**Crystals that contain sulfur: band gap, effective hole mass and effective electron mass**

Here are the band gap, effective hole mass and effective electron mass of 13 crystals that contain sulfur, as obtained from r2SCAN+D3(BJ) calculations with VASP 6.6.1. The calculations do not produce the mean atomic mass. It is taken from the formula.

| crystal | structure | band gap (eV) | mean atomic mass (u) | hole mass (mₑ) | electron mass (mₑ) |
|---|---|---|---|---|---|
| Mg2Al2Te2S3 | P-3m1 | 2.6 | 50.4 | 0.37 | 0.3 |
| Li2Bi2SO3 | Imm2 | 1.6 | 64.0 | 1.00 | 1.2 |
| GeSn3Se4S4 | P1 | 1.9 | 72.7 | 0.59 | 0.3 |
| Cd3Bi2S2Cl8 | C2/m | 3.0 | 73.5 | 1.79 | 0.8 |
| Sb4Se3S3 | Pmc2_1 | 1.1 | 82.0 | 0.83 | 0.4 |
| In2SeS | P-6m2 | 1.0 | 85.2 | 0.28 | 0.2 |
| Ga6Te4SeS | Cm | 1.3 | 86.6 | 0.46 | 0.3 |
| Zr2Hf3Se7S3 | P3m1 | 0.6 | 91.1 | 0.30 | 0.5 |
| In3TeSeS | Cm | 0.9 | 97.2 | 0.29 | 0.2 |
| In4Sb4Se3S | Cm | 1.1 | 101.3 | 0.83 | 0.4 |
| Bi4Sb4Te5SeS6 | Pm | 0.7 | 111.6 | 1.41 | 0.3 |
| Bi4S4I3Cl | Pm | 2.0 | 115.0 | 0.89 | 0.4 |
| Bi2TeS2 | I4_1md | 1.4 | 121.9 | 0.93 | 0.6 |

Cd3Bi2S2Cl8 has the largest effective hole mass in the table at 1.79 mₑ, and In2SeS the smallest effective hole mass at 0.28 mₑ. There is a tendency for the effective electron mass to be larger where the effective hole mass is larger. Bi4Sb4Te5SeS6 and Zr2Hf3Se7S3 go against this: the effective hole mass of Bi4Sb4Te5SeS6 is larger (1.41 mₑ against 0.30 mₑ), yet its effective electron mass is smaller (0.3 mₑ against 0.5 mₑ). The mean effective hole mass is 1.20 mₑ among the 5 crystals that contain bismuth and 0.49 mₑ among the others.